Listed below are 15 films that contain molybdenum with their surface energy and mean nearest-neighbour distance, as computed with PBEsol in GPAW.

<table>
<tr><th>crystal</th><th>crystal structure</th><th>film</th><th>surface energy (J/m²)</th><th>mean nearest-neighbour distance (Å)</th></tr>
<tr><td>NbMo5(010)</td><td>Cmmm</td><td>6.7 Å</td><td>3.09</td><td>2.67</td></tr>
<tr><td>OsMo(11-20)</td><td>WC type</td><td>8.3 Å</td><td>3.21</td><td>2.57</td></tr>
<tr><td>HfMoAs4(010)</td><td>Cm</td><td>8.4 Å</td><td>1.66</td><td>2.55</td></tr>
<tr><td>W2MoSi4Ge2(100)</td><td>Fmm2</td><td>4.6 Å</td><td>2.16</td><td>2.54</td></tr>
<tr><td>WMo2Si6(001)</td><td>C222</td><td>19.7 Å</td><td>2.20</td><td>2.52</td></tr>
<tr><td>MoSi2(0001)</td><td>P6_222</td><td>10.9 Å</td><td>2.28</td><td>2.50</td></tr>
<tr><td>Nb3Co2Mo(110)</td><td>Fmm2</td><td>6.4 Å</td><td>2.97</td><td>2.47</td></tr>
<tr><td>Ta3Co2Mo(110)</td><td>Fmm2</td><td>4.2 Å</td><td>3.06</td><td>2.47</td></tr>
<tr><td>RuMoGe2(100)</td><td>P2_1</td><td>14.7 Å</td><td>2.28</td><td>2.47</td></tr>
<tr><td>MoP(11-20)</td><td>WC type</td><td>4.8 Å</td><td>2.56</td><td>2.40</td></tr>
<tr><td>WMoC2(11-20)</td><td>P-6m2</td><td>7.2 Å</td><td>3.95</td><td>2.11</td></tr>
<tr><td>MoC(10-10)</td><td>NiAs type</td><td>5.0 Å</td><td>2.65</td><td>2.09</td></tr>
<tr><td>LiMoC2(11-20)</td><td>R-3m</td><td>6.1 Å</td><td>1.19</td><td>1.98</td></tr>
<tr><td>NbMoB4(11-20)</td><td>P6/mmm</td><td>4.6 Å</td><td>2.75</td><td>1.95</td></tr>
<tr><td>CaMoO4(001)</td><td>I4_1/a</td><td>11.3 Å</td><td>0.48</td><td>1.87</td></tr>
</table>

NbMo5(010) has the largest mean nearest-neighbour distance in the table, 2.67 Å. The smallest value, 1.87 Å, belongs to CaMoO4(001). The mean nearest-neighbour distance does not vary in any consistent way with the surface energy among these crystals.